Crystals that contain magnesium: density, formation energy and lattice thermal conductivity at 300 K

The data set covers 10 crystals that contain magnesium. For each crystal it gives density, formation energy and lattice thermal conductivity at 300 K, calculated with PET-OMAD-S using UPET.

| crystal | structure | density (g/cm³) | formation energy (eV/atom) | lattice thermal conductivity at 300 K (W/(m K)) |
|---|---|---|---|---|
| Mg2Cd2HgTe5 | R3m | 5.44 | -0.505 | 1.71 |
| MgZn2Te3 | P3m1 | 5.02 | -0.531 | 10.28 |
| CaMg2Sb2 | P-3m1 | 3.98 | -0.734 | 4.45 |
| MgBe3Se4 | P-43m | 4.00 | -0.845 | 27.29 |
| MgCdSe2 | I-42d | 4.51 | -0.887 | 3.99 |
| CaMg2As2 | P-3m1 | 3.46 | -0.946 | 5.28 |
| MgBeCdS3 | P3m1 | 3.30 | -0.947 | 6.53 |
| MgZnS2 | I-42d | 3.06 | -1.115 | 12.91 |
| MgSe | wurtzite | 3.28 | -1.219 | 12.13 |
| Mg3ZnS4 | R-3m | 3.26 | -1.253 | 2.31 |

Crystals with a higher density mostly have a higher formation energy as well. Compare MgCdSe2 with CaMg2Sb2. The density of MgCdSe2, 4.51 g/cm³, is higher than the 3.98 g/cm³ of CaMg2Sb2. The formation energy of MgCdSe2, -0.887 eV/atom, is lower than the -0.734 eV/atom of CaMg2Sb2. This goes against the tendency.

The 3 crystals that contain sulfur have a mean formation energy of -1.105 eV/atom. The others have a mean of -0.810 eV/atom. The formation energy ranges from -1.253 eV/atom for Mg3ZnS4 to -0.505 eV/atom for Mg2Cd2HgTe5. MgBeCdS3 and Mg3ZnS4 are close in density (3.30 g/cm³ and 3.26 g/cm³). They are far apart in formation energy (-0.947 eV/atom and -1.253 eV/atom).